The table lists the elastic constant C44 and formation energy of 12 crystals of the CsCl type. All values were calculated with SevenNet-0 in SevenNet 0.13.0.

```
crystal  C44 (GPa)  formation energy (eV/atom)
ZrRu            30                      −0.620
GaIr            21                      −0.405
AlFe           138                      −0.370
MgAu            29                      −0.619
FeRh            76                      −0.106
AlRh            66                      −1.112
AlRu            65                      −0.691
ZrRh            32                      −0.744
HfRu            31                      −0.786
AlCu            22                      −0.186
TiRu            47                      −0.789
MnNi            55                      −0.066
```

The formation energy is highest for MnNi, −0.066 eV/atom, and lowest for AlRh, −1.112 eV/atom. The formation energy does not predict the elastic constant C44 here. No clear tendency is visible. The formation energy is not monotonic in TiRu −0.789 eV/atom, ZrRu −0.620 eV/atom, HfRu −0.786 eV/atom, although only one element changes down the group.